Calculated shear modulus and transverse speed of sound of crystals that contain molybdenum

For 13 crystals that contain molybdenum, the shear modulus and transverse speed of sound were obtained from PET-OMat-S calculations carried out with UPET 0.3.1, and the results are collected in the following table.

| crystal | structure | shear modulus (GPa) | transverse speed of sound (km/s) |
|---|---|---|---|
| Hf3MoN4 | Pmn2_1 | 169.61 | 3.681 |
| NbWMoSi6 | I4mm | 146.67 | 4.536 |
| W2MoSi4Ge2 | C2/m | 143.22 | 3.910 |
| WMoSi2Ge2 | Cmm2 | 138.33 | 3.879 |
| MoN | NiAs type | 133.65 | 3.841 |
| Ta2OsMo | Heusler | 123.84 | 2.752 |
| TaAlMoC | P6_3mc | 100.94 | 3.289 |
| Ta2WMoP4 | Pm | 88.97 | 2.942 |
| Zr3VRuMoSi3 | Pm | 82.27 | 3.478 |
| ZrMoN2 | R-3m | 74.37 | 3.030 |
| AgMo | P2_1/m | 54.16 | 2.315 |
| Ti3Rh2Mo | P4/mmm | 52.22 | 2.540 |
| SrMoGeO6 | P312 | 41.60 | 2.976 |

A higher transverse speed of sound is usually accompanied by a higher shear modulus in this table. Not every pair follows the trend. Zr3VRuMoSi3, whose transverse speed of sound is higher than that of Ta2OsMo (3.478 km/s versus 2.752 km/s), has a shear modulus of 82.27 GPa, which is lower than the 123.84 GPa found for Ta2OsMo. Similarly, whereas W2MoSi4Ge2 has a higher transverse speed of sound than Hf3MoN4 (3.910 km/s and 3.681 km/s respectively), the shear modulus of W2MoSi4Ge2 is lower than that of Hf3MoN4, with values of 143.22 GPa and 169.61 GPa. For the 4 crystals that contain silicon, the transverse speed of sound averages 3.951 km/s. The other crystals have a mean value of 3.041 km/s. At the upper end of the range of transverse speeds of sound stands NbWMoSi6 with 4.536 km/s, and at the lower end AgMo with 2.315 km/s.